# A table of band gap and formation energy for crystals that contain zinc

For 10 crystals that contain zinc, the band gap and formation energy were calculated with PBE using GPAW, and the results are collected in the following table.

```
crystal              band gap (eV)  formation energy (eV/atom)
Hf3Zn (Pmm2)                  0.00                        0.03
Zn4Te2SeS (P4mm)              0.00                       −0.29
ZnRh2Ge3 (Fmm2)               0.00                       −0.29
YNbZnPt (Pm)                  0.00                       −0.37
Zn2Cd2TeSe3 (Fmm2)            0.63                       −0.60
Zn5Te2SeS2 (C222_1)           0.97                       −0.62
Zn6TeS5 (Cm)                  0.76                       −0.72
ZnCdSn2O6 (Cm)                1.08                       −1.41
Zn3SiO5 (R3m)                 1.05                       −1.66
Mg3ZnO4 (Imma)                2.40                       −2.34
```

Among these crystals, the highest formation energy belongs to Hf3Zn (0.03 eV/atom) and the lowest formation energy to Mg3ZnO4 (−2.34 eV/atom). In most cases, a crystal with a higher formation energy has a smaller band gap.

Against this trend, Zn5Te2SeS2 has a higher formation energy than Zn6TeS5 (−0.62 eV/atom and −0.72 eV/atom), but a band gap that is larger, 0.97 eV as opposed to 0.76 eV. The 3 crystals that contain oxygen have a mean formation energy of −1.80 eV/atom, the others one of −0.41 eV/atom.